Calculated mean nearest-neighbour distance and band gap of crystals with the rutile structure

This report covers 7 crystals with the rutile structure. Their mean nearest-neighbour distance and band gap were obtained from HSE12s calculations carried out in the unnamed plane-wave code and are given in the following table. The mean atomic mass is included for reference. It is obtained from the formula and does not depend on the calculations.

\begin{tabular}{lrrr}
\hline
crystal & mean nearest-neighbour distance (Å) & band gap (eV) & mean atomic mass (u) \\
\hline
RuSe2 & 2.41 & 0.00 & 86 \\
GeS2 & 2.30 & 0.22 & 46 \\
RuS2 & 2.29 & 0.00 & 55 \\
VS2 & 2.26 & 0.00 & 38 \\
SnO2 & 2.05 & 3.61 & 50 \\
TiO2 & 1.93 & 3.79 & 27 \\
GeO2 & 1.86 & 4.66 & 35 \\
\hline
\end{tabular}

Taking separately the 3 crystals that contain oxygen, one obtains a mean band gap of 4.02 eV. The other crystals give a mean of 0.06 eV. A larger mean nearest-neighbour distance is, for the most part, accompanied by a smaller band gap. The comparison of GeS2 with VS2 runs against this tendency. Although the mean nearest-neighbour distance of GeS2 is larger, at 2.30 Å compared with 2.26 Å, its band gap of 0.22 eV is larger than the 0.00 eV of VS2.